Set: 12 crystals of three elements. Quantities: effective electron mass and mean nearest-neighbour distance. Source: r2SCAN+rVV10 calculations in VASP. The column of mean atomic mass needs no calculation. The formula fixes it.

| crystal | structure | mean atomic mass (u) | electron mass (mₑ) | mean nearest-neighbour distance (Å) |
|---|---|---|---|---|
| PbBi2Te4 | R-3m | 162.22 | 0.141 | 3.1352 |
| In2SeS | P-6m2 | 85.17 | 0.147 | 2.5850 |
| Al2GaSb3 | Imm2 | 81.49 | 0.167 | 2.6577 |
| GeSn3Se4 | Pm | 93.08 | 0.275 | 2.6827 |
| SnAsBr | P3m1 | 91.18 | 0.379 | 2.7637 |
| ZnPbS2 | P3m1 | 84.17 | 0.440 | 2.4487 |
| La2MgO4 | I4/mmm | 52.30 | 0.549 | 2.1271 |
| MoTeSe | P6_3mc | 100.84 | 0.553 | 2.6023 |
| Hf3SeS5 | P3m1 | 86.08 | 0.605 | 2.5516 |
| Mo2Te3S | Imm2 | 101.13 | 0.614 | 2.6172 |
| Ge3SnO6 | R3 | 43.26 | 1.339 | 1.9362 |
| Hf3TiO8 | Pm-3m | 59.28 | 1.718 | 2.1347 |

The effective electron mass is largest for Hf3TiO8 and smallest for PbBi2Te4. The two values are 1.718 mₑ and 0.141 mₑ. A larger effective electron mass usually goes with a smaller mean nearest-neighbour distance in this table. Not all pairs follow the trend. Mo2Te3S has a larger effective electron mass than ZnPbS2 (0.614 mₑ vs. 0.440 mₑ). Its mean nearest-neighbour distance is larger, though: 2.6172 Å vs. 2.4487 Å. Split the table by whether the crystals contain oxygen. The 3 that do have a mean effective electron mass of 1.202 mₑ. The others have 0.369 mₑ.